Here we have calculated the density and net spin moment per atom for 10 crystals of three elements, using PBE as the method and the unnamed code as the program, and collected the results in a table.

| crystal | structure | density (g/cm³) | net moment per atom (μB) |
|---|---|---|---|
| Zr3Mn3Bi2 | R32 | 8.945 | 0.76 |
| CoNiCu | Fmm2 | 8.820 | 0.74 |
| FeCoB2 | Pmma | 7.201 | 0.20 |
| RbErO2 | R-3m | 6.845 | 0.75 |
| Cu2SnO4 | spinel | 6.250 | 0.29 |
| MgCu5O6 | P3m1 | 5.163 | 0.14 |
| TiAl2Co | I4/mmm | 4.790 | 0.33 |
| FeNiF4 | Cmmm | 4.388 | 0.38 |
| VBO3 | R-3c | 4.005 | 0.40 |
| CaMn5S6 | C2/m | 3.873 | 1.99 |

Of all the crystals listed, Zr3Mn3Bi2 has the highest density (8.945 g/cm³) and CaMn5S6 the lowest (3.873 g/cm³). Knowing the density of a crystal in this table does not tell us much about its net spin moment per atom, since the two show no clear relation here.

Volumes from PBE tend to be slightly too large compared with measurements. As a result, the densities are usually a little too low.